This table holds the maximum atomic spin moments for 18 crystals that contain selenium. None of it is measured: the numbers were computed with HSE06, using the unnamed code. The atomic positions and cell shapes used here were obtained earlier with PBE. We list the mean atomic mass for reference only, since it comes from the formula and not from the calculations.

```
crystal     structure  max. spin moment of an atom (μB)  mean atomic mass (u)
Zr2TiSe6         Immm                              0.91                  78.2
NiCu2Se3        P-6m2                              1.40                  70.4
NbVSe4           Pmma                              1.70                  76.6
VCrSe4           Imma                              2.94                  69.8
NdSe        rock salt                              3.12                 111.6
Cr3Se4           C2/m                              3.46                  67.4
MnSe2           Fd-3m                              3.61                  71.0
FeCuIr4Se8      F-43m                              3.70                 108.6
MgMnSe2         P-4m2                              4.36                  59.3
MnSe        NiAs type                              4.40                  67.0
MnZnSe2           R3m                              4.42                  69.6
MgMnSe2           R3m                              4.44                  59.3
MnSe        rock salt                              4.46                  67.0
MnCdSe2      I4_1/amd                              4.51                  81.3
MgMnSe2         Fd-3m                              4.51                  59.3
Mn2TeSe          P3m1                              4.52                  79.1
MnPbSe2      I4_1/amd                              4.53                 105.0
CaMnSe2      I4_1/amd                              4.54                  63.2
```

The maximum atomic spin moment ranges from 0.91 μB for Zr2TiSe6 up to 4.54 μB for CaMnSe2. Plotting the mean atomic mass against the maximum atomic spin moment for this set gives no clear pattern. Although MgMnSe2 (Fd-3m) and MnPbSe2 are close in maximum atomic spin moment (4.51 μB and 4.53 μB), they are well apart in mean atomic mass (59.3 u and 105.0 u). Split the table in two: the 11 crystals that contain manganese average 4.39 μB in maximum atomic spin moment, and the rest average 2.46 μB.